For 13 crystals that contain platinum, Young's modulus, bulk modulus and Poisson's ratio were computed using PET-OMat-S in UPET, and the results are collected below.

```
crystal        structure  Young's modulus (GPa)  bulk modulus (GPa)  Poisson's ratio
Mn9Ni2Pt          P4/mmm                    236              146.82             0.23
Fe2Ni2PdPt3         Pmm2                    207              139.53             0.25
Co3Ni2Pt        I4_1/amd                    237              168.44             0.27
Al8CoNiPt2Ru4     I4/mmm                    245              182.34             0.28
FeNi6Pt             Cmcm                    228              188.88             0.30
MnFePdPt            Pmmm                    170              143.19             0.30
MnPtSiGe            P2_1                    141              124.62             0.31
Fe3Co2Pt          P4/mmm                    199              188.65             0.32
AlFePtRh            Pmmm                    190              183.11             0.33
Pd3PtSi4            P4mm                    130              151.07             0.36
NiPd2Pt2              Cm                    153              192.76             0.37
Al12Cu3Pt          Im-3m                     58              106.21             0.41
Zr2AgPt           P4/mmm                     46              126.59             0.44
```

The Poisson's ratio ranges from 0.23 for Mn9Ni2Pt to 0.44 for Zr2AgPt. Sorting by Young's modulus puts the crystals roughly, but not strictly, in order of falling Poisson's ratio. Al8CoNiPt2Ru4 and Mn9Ni2Pt go against this: Al8CoNiPt2Ru4 has the higher Young's modulus (245 GPa against 236 GPa), yet its Poisson's ratio is higher, 0.28 against 0.23.